**Computed density, minimum optical phonon frequency and maximum zone-centre phonon frequency without LO shift of selected crystals that contain tantalum**

We calculated the density, minimum optical phonon frequency and maximum zone-centre phonon frequency without LO shift of 10 crystals that contain tantalum with SevenNet-l3i5, using SevenNet. The table shows the results.

| crystal | density (g/cm³) | min. optical phonon at Γ (cm⁻¹) | max. phonon at Γ, no LO shift (cm⁻¹) |
|---|---|---|---|
| Ta3AgO8 (Pmmn) | 7.353 | 41 | 962.21 |
| TaVCo6 (P-6m2) | 10.570 | 86 | 290.19 |
| TaNbP2 (Pmma) | 8.657 | -85 | 374.40 |
| Sr2ScTaO6 (Amm2) | 6.018 | 56 | 768.62 |
| TaCoIr (Imma) | 16.670 | -49 | 322.63 |
| Ta2NbPS10 (Pmm2) | 4.221 | -318 | 390.92 |
| TaSi2 (I4/mmm) | 9.039 | 272 | 432.21 |
| YTaO4 (I-4m2) | 6.124 | -40 | 683.71 |
| Ta2CuO6 (P-42_1m) | 8.232 | 49 | 865.79 |
| TaNb (Cmmm) | 12.422 | 100 | 185.31 |

As a tendency, the maximum zone-centre phonon frequency without LO shift decreases as the density increases, so crystals with a higher density mostly show a lower maximum zone-centre phonon frequency without LO shift. An exception is Ta2CuO6, whose density of 8.232 g/cm³ is higher than that of Ta2NbPS10 (4.221 g/cm³), while its maximum zone-centre phonon frequency without LO shift, 865.79 cm⁻¹, is higher than that of Ta2NbPS10, 390.92 cm⁻¹. The phonon frequencies are listed in the table, where imaginary frequencies are written as negative numbers. Any such value means the structure is not stable in this form.